The table lists the substitution energy and gap between filled and empty levels of 7 point defects in crystals that contain bromine. All values were calculated with PBE+D3(BJ) in VASP 6.6.1.

\begin{tabular}{lrrrr}
\hline
crystal & crystal structure & defect & substitution energy (eV) & gap between filled and empty levels (eV) \\
\hline
Ti2BrN2Cl & Pmm2 & S-doped, cell of 24 atoms & 2.16 & 0.00 \\
Al2Se2BrCl & Pmm2 & S-doped, −1.2\% biaxial strain in the (001) plane, cell of 24 atoms & 1.28 & 0.00 \\
CdHgBr4 & P-4m2 & Al-doped, +2\% biaxial strain in the (001) plane, cell of 24 atoms & 0.04 & 0.00 \\
BeBr2 & Ibam & B-doped, cell of 30 atoms & 4.60 & 0.86 \\
SbSBr & Pnma & Te-doped, cell of 24 atoms & 2.03 & 0.00 \\
Cd2BrCl3 & P3m1 & S-doped, cell of 24 atoms & 2.42 & 0.00 \\
ZrHfBr8 & P2 & Se-doped, cell of 40 atoms & 2.49 & 0.41 \\
\hline
\end{tabular}

In this table, the substitution energy tends to be higher where the gap between filled and empty levels is larger. The substitution energy ranges from 0.04 eV for Al-doped CdHgBr4 to 4.60 eV for B-doped BeBr2. The energies given are for neutral defects. Atoms are taken from or returned to the pure elements.